This memo collects calculated maximum shift of a host atom, maximum gap near the Fermi level and outward shift of the neighbours for 13 point defects in crystals that contain aluminium. The calculations were run with PBEsol in VASP 6.6.1.

| crystal | crystal structure | defect | max. shift of a host atom (Å) | max. gap near the Fermi level (eV) | mean outward shift of neighbours (Å) |
|---|---|---|---|---|---|
| Al2GaInP4 | R3m | Ga-on-P antisite (next to 3 Al and 1 Ga), cell of 32 atoms | 0.1 | 0.28 | 0.098 |
| AlGa3As2P2 | R3m | As-on-P antisite (site 2 of 2), cell of 32 atoms | 0.1 | 1.08 | 0.056 |
| ScAlN2 | C2/m | Sc vacancy, cell of 31 atoms | 0.1 | 1.33 | 0.092 |
| Al2SnPbO6 | R3 | Al-on-Pb antisite, cell of 40 atoms | 0.5 | 1.36 | -0.351 |
| Sc3AlN4 | C2/m | Sc vacancy (site 2 of 3), cell of 47 atoms | 0.1 | 0.59 | 0.112 |
| Al2GaAs2P | P3m1 | Al vacancy (next to 1 As and 3 P), cell of 23 atoms | 0.4 | 1.18 | -0.172 |
| AlAs | wurtzite | Al vacancy, cell of 35 atoms | 0.3 | 1.50 | -0.174 |
| Al4GaN5 | R-3m | N vacancy (site 2 of 3), cell of 39 atoms | 0.0 | 1.93 | 0.011 |
| AlGaInAs3 | Cm | Al vacancy (site 2 of 2), cell of 23 atoms | 0.6 | 0.20 | -0.262 |
| AlIn2Sb3 | I-4m2 | Sb-on-In antisite, cell of 30 atoms | 0.1 | 0.31 | 0.136 |
| LuAl3O6 | R3 | Lu vacancy, cell of 39 atoms | 0.2 | 4.89 | 0.116 |
| Al7Te10 | R32 | Al vacancy (site 1 of 3), cell of 33 atoms | 1.3 | 1.24 | -0.181 |
| GaAlN2 | P3m1 | Al-on-Ga antisite, +0.5% biaxial strain in the (0001) plane, cell of 36 atoms | 0.1 | 2.93 | -0.045 |

At the upper end of the maximum gap near the Fermi level values is the Lu vacancy in LuAl3O6, with 4.89 eV. At the lower end is the Al vacancy in AlGaInAs3, with 0.20 eV. The maximum shift of a host atom does not follow the maximum gap near the Fermi level in any clear way across this set. Averaged over the 3 crystals that contain indium, the maximum gap near the Fermi level is 0.26 eV, compared with 1.80 eV for the rest.